## Crystals of space group P4/nmm: elastic constant C11, entropy at 298 K, heat capacity at 300 K and longitudinal speed of sound

We calculated the elastic constant C11, entropy at 298 K, heat capacity at 300 K and longitudinal speed of sound of 13 crystals of space group P4/nmm with PBEsol, using VASP, and collect the values below.

| crystal | C11 (GPa) | entropy at 298 K (J/(K·mol of atoms)) | isobaric heat capacity at 300 K (J/(K·mol of atoms)) | longitudinal speed of sound (km/s) |
|---|---|---|---|---|
| YAgSb2 | 129.5 | 42.58 | 25.06 | 4.03 |
| HfAg | 179.0 | 40.50 | 24.94 | 4.09 |
| BaAgTeF | 93.5 | 43.50 | 24.89 | 3.27 |
| ZrAg | 163.0 | 37.87 | 24.73 | 4.75 |
| CaAgTeF | 102.0 | 38.09 | 24.57 | 3.95 |
| CsLiSe | 41.2 | 40.10 | 24.30 | 2.96 |
| HfGeSe | 210.4 | 32.93 | 23.96 | 4.79 |
| TiCu | 197.2 | 29.70 | 23.81 | 5.95 |
| KLiS | 62.0 | 28.94 | 23.31 | 5.22 |
| MoSiAs | 249.8 | 28.84 | 23.08 | 6.38 |
| ZrSiO | 337.4 | 20.56 | 21.25 | 7.77 |
| TaWN | 610.8 | 24.46 | 20.92 | 5.92 |
| LiBeP | 180.3 | 17.66 | 20.25 | 7.84 |

Of all entries, LiBeP has the highest longitudinal speed of sound, 7.84 km/s, and CsLiSe the lowest, 2.96 km/s. As the entropy at 298 K grows, the longitudinal speed of sound tends to fall, though not in every case. Compare YAgSb2 and CsLiSe: the entropy at 298 K is 42.58 J/(K·mol of atoms) for YAgSb2 and 40.10 J/(K·mol of atoms) for CsLiSe, while the longitudinal speed of sound is 4.03 km/s and 2.96 km/s. Against the tendency, the longitudinal speed of sound of YAgSb2 is higher. A further exception is HfAg: its entropy at 298 K of 40.50 J/(K·mol of atoms) is higher than the 38.09 J/(K·mol of atoms) of CaAgTeF, yet its longitudinal speed of sound (4.09 km/s) is higher than that of CaAgTeF (3.95 km/s). The mean longitudinal speed of sound is 4.02 km/s for the 5 crystals that contain silver and 5.85 km/s for the remaining ones.